### A comparison of bulk modulus, Poisson's ratio and longitudinal speed of sound in crystals of three elements

This section looks at 14 crystals of three elements. For each of them, the bulk modulus, Poisson's ratio and longitudinal speed of sound were calculated with PBEsol, using VASP.

```
crystal,structure,bulk modulus (GPa),Poisson's ratio,longitudinal speed of sound (km/s)
KBeSb,P6_3/mmc,33.27,0.2030,4.37
AlB3P4,P3m1,126.53,0.2150,9.30
OsAsP,P2_12_12,205.00,0.2200,6.15
MnAlFe2,Heusler,226.62,0.2311,7.61
SrMgSe2,P4/mmm,51.78,0.2429,4.66
YScSb2,P4/mmm,67.25,0.2656,4.47
BaMgO2,P4/mmm,93.66,0.2761,5.70
Al4As3P,Pm,75.72,0.2782,6.15
Ba3SrO4,Pm-3m,80.79,0.2816,4.80
BaPbTe2,P4/mmm,36.79,0.2900,3.04
Y2Ni3S2,R-3m,92.90,0.3001,4.97
CdSnAs2,R-3m,73.23,0.3245,3.98
MgHgTe2,P3m1,38.74,0.3590,3.06
NiPdSi2,Pmm2,178.45,0.3856,5.73
```

When the crystals are compared, those with a higher longitudinal speed of sound usually also show a higher bulk modulus, though there may be exceptions. Al4As3P and BaMgO2 go against this tendency. Al4As3P has the higher longitudinal speed of sound of the two (6.15 km/s against 5.70 km/s), but its bulk modulus (75.72 GPa) is lower than that of BaMgO2 (93.66 GPa). Another case that does not fit is the comparison of KBeSb with MgHgTe2. Here KBeSb reaches a higher longitudinal speed of sound of 4.37 km/s, compared with 3.06 km/s for MgHgTe2, and yet its bulk modulus of 33.27 GPa is lower than the 38.74 GPa of MgHgTe2. The mean longitudinal speed of sound is 7.69 km/s for the 3 crystals that contain aluminium and 4.63 km/s for the others. BaMgO2 and NiPdSi2 are almost equal in longitudinal speed of sound, at 5.70 km/s and 5.73 km/s, yet they differ clearly in bulk modulus, which is 93.66 GPa for BaMgO2 and 178.45 GPa for NiPdSi2.